### Computed bulk modulus and elastic constant C11 for crystals that contain carbon

All values below are calculated results, not measurements: bulk modulus and elastic constant C11 of 11 crystals that contain carbon, obtained with PBE using CP2K.

| crystal | bulk modulus (GPa) | C11 (GPa) |
|---|---|---|
| Ti4C3N (Pm-3m) | 260.9 | 531.68 |
| TaC (zinc blende) | 226.9 | 331.27 |
| Ge3C5 (P-43m) | 198.2 | 381.72 |
| SiCO4 (F-43m) | 173.8 | 227.82 |
| SiSnC2 (I-42d) | 160.7 | 283.03 |
| SiSnC2 (P6_3mc) | 155.4 | 324.95 |
| SiSn3C4 (P-43m) | 136.1 | 230.02 |
| TiCO4 (F-43m) | 131.6 | 161.00 |
| Ge7C (P3m1) | 68.6 | 128.22 |
| GeSn2C (P3m1) | 62.2 | 104.09 |
| Rb2PtC2 (P-3m1) | 35.8 | 35.07 |

Bulk modulus tends to follow elastic constant C11: the entries with a higher elastic constant C11 mostly show a higher bulk modulus. SiSnC2 (P6_3mc) goes against this: its elastic constant C11 is higher than that of SiCO4 (324.95 GPa against 227.82 GPa), yet its bulk modulus is lower (155.4 GPa against 173.8 GPa).